Outward shift of the neighbours, defect formation energy and maximum shift of a host atom of point defects in crystals that contain indium from calculation

We calculate the outward shift of the neighbours, defect formation energy and maximum shift of a host atom of 6 point defects in crystals that contain indium with PBEsol, using Quantum ESPRESSO, and collect the results in the table below.

\begin{tabular}{lrrrrr}
\hline
crystal & crystal structure & defect & mean outward shift of neighbours (Å) & defect formation energy (eV) & max. shift of a host atom (Å) \\
\hline
YSc2InN4 & I-4m2 & Sc-on-In antisite, cell of 32 atoms & -0.07 & -4.50 & 0.07 \\
GaIn3As2P2 & Amm2 & As-on-In antisite (site 1 of 2), cell of 32 atoms & -0.03 & 1.59 & 0.11 \\
ScIn3N4 & Pm-3m & N vacancy (next to 6 In), cell of 31 atoms & 0.01 & 1.81 & 0.01 \\
Sc4InN5 & R-3m & In-on-Sc antisite (site 2 of 2), cell of 30 atoms & 0.07 & 4.78 & 0.08 \\
La3InC & Pm-3m & In vacancy, cell of 39 atoms & 0.08 & 2.82 & 0.08 \\
In2CS & R3m & In vacancy (4-fold site), cell of 27 atoms & 0.37 & 2.43 & 0.37 \\
\hline
\end{tabular}

- Of all entries, the In vacancy in In2CS shows the largest outward shift of the neighbours (0.37 Å) and the Sc-on-In antisite in YSc2InN4 the smallest (-0.07 Å).
- Sort the table by defect formation energy, and the outward shift of the neighbours mostly increases along with it.
- The In-on-Sc antisite in Sc4InN5 does not fit this tendency: its defect formation energy is higher than that of the In vacancy in In2CS (4.78 eV against 2.43 eV), yet its outward shift of the neighbours is smaller, 0.07 Å against 0.37 Å.
- Split the table into the 3 crystals that contain scandium and the rest. The mean outward shift of the neighbours is 0.00 Å in the first group and 0.14 Å in the second.

We treat the defects as neutral and take the pure elements as the source and sink for added or removed atoms.